Lattice parameter c and formation energy of crystals of space group I4_1md that contain nitrogen

What follows is a table of lattice parameter c and formation energy for 6 crystals of space group I4_1md that contain nitrogen, computed with PBEsol in Quantum ESPRESSO 7.5.

```
crystal   c (Å)  formation energy (eV/atom)
TiMoN     8.079                     −0.9824
ZrNbCN    9.044                     −1.2152
TiNbCN    8.701                     −1.2340
HfNbCN    9.002                     −1.2491
TaN      10.194                     −1.3335
NbN      10.238                     −1.3405
```

By and large, the lattice parameter c is smaller for crystals whose formation energy is higher. ZrNbCN goes against this: its formation energy is higher than that of TiNbCN (−1.2152 eV/atom against −1.2340 eV/atom), yet its lattice parameter c is larger, 9.044 Å against 8.701 Å. Of all entries, TiMoN shows the highest formation energy, −0.9824 eV/atom, and NbN the lowest, −1.3405 eV/atom.